In-plane Young's modulus, ionisation energy and mean nearest-neighbour distance of sheets that contain aluminium

For 10 sheets that contain aluminium, the in-plane Young's modulus, ionisation energy and mean nearest-neighbour distance were calculated with LDA using CP2K 2026.2, and the results are collected in the table below.

| crystal | in-plane Young's modulus (N/m) | ionisation energy (eV) | mean nearest-neighbour distance (Å) |
|---|---|---|---|
| AlS | 38.86 | 5.4 | 2.2903 |
| AlBSb2 | 60.93 | 5.0 | 2.2327 |
| Al3BN4 | 139.77 | 5.6 | 1.6051 |
| AlTe | 23.52 | 4.9 | 2.5853 |
| AlBN2 | 154.49 | 5.6 | 1.5236 |
| AlN | 117.22 | 5.5 | 1.7786 |
| AlB3N4 | 192.25 | 5.9 | 1.4860 |
| AlBP2 | 86.13 | 5.5 | 1.9479 |
| AlSe | 33.23 | 5.1 | 2.4343 |
| AlBAs2 | 75.69 | 5.2 | 2.0359 |

On balance, a higher ionisation energy goes with a higher in-plane Young's modulus in this set. One departure from the trend involves AlS and AlBSb2. The ionisation energy is 5.4 eV for AlS and 5.0 eV for AlBSb2, whereas the in-plane Young's modulus is 38.86 N/m and 60.93 N/m respectively, so the in-plane Young's modulus of AlS is lower despite its higher ionisation energy. Among the crystals that contain nitrogen, 4 in all, the mean ionisation energy comes to 5.7 eV, whereas the other entries give a mean of 5.2 eV. The ionisation energy ranges from 4.9 eV for AlTe up to 5.9 eV for AlB3N4.